## Calculated band gap and formation energy of crystals that contain carbon

For 8 crystals that contain carbon, the table lists band gap and formation energy. These are calculated values, obtained with MS2 in GPAW.

| crystal | structure | band gap (eV) | formation energy (eV/atom) |
|---|---|---|---|
| NaSrCO3F | P-6m2 | 3.88 | −2.31 |
| Al4CN2O | I-42m | 2.26 | −1.37 |
| Al4SeC2S | I-4 | 1.77 | −0.60 |
| TaVC2 | P-6m2 | 0.00 | −0.34 |
| Ga4C | P-43m | 0.00 | 0.53 |
| Ge3C | P-4m2 | 0.00 | 0.54 |
| Cu2C | antifluorite | 0.00 | 1.01 |
| Sn2C | antifluorite | 0.00 | 1.37 |

The table suggests that the formation energy tends to be lower in crystals whose band gap is larger, at least as a rule.